**Crystals that contain nitrogen: volume per atom and density**

The table below gives the volume per atom and density of 10 crystals that contain nitrogen, calculated with PBE in VASP. Unlike the other columns, the mean atomic mass needs no calculation, since the formula alone fixes it.

| crystal | mean atomic mass (u) | volume per atom (Å³) | density (g/cm³) |
|---|---|---|---|
| Ta8N5 (Cmmm) | 116.7 | 12.71 | 15.3 |
| Hf8Al2C3N3 (P-3m1) | 97.5 | 14.16 | 11.4 |
| Ta2Nb4N3 (C2/m) | 86.2 | 13.52 | 10.6 |
| Ta2PBrN2 (Pc) | 83.5 | 20.34 | 6.8 |
| Ta2VCN2 (P3m1) | 75.5 | 10.46 | 12.0 |
| YIn3N4 (Cmmm) | 61.2 | 13.48 | 7.5 |
| ZnIn4SnN6 (Cm) | 60.6 | 15.37 | 6.5 |
| YScIn2N4 (P-1) | 52.4 | 13.12 | 6.6 |
| Al2Ga2AsN3 (P3m1) | 38.8 | 13.79 | 4.7 |
| YSc6AlN8 (Fm-3m) | 31.1 | 11.55 | 4.5 |

If we sort the table by volume per atom, Ta2PBrN2 comes out on top with 20.34 Å³ and Ta2VCN2 at the bottom with 10.46 Å³. Knowing the density of a crystal here tells you little about its volume per atom. In these notes, density always means mean atomic mass over volume per atom. The conversion is simple: mass in u, volume in Å³, and a factor of 1.6605 for g/cm³.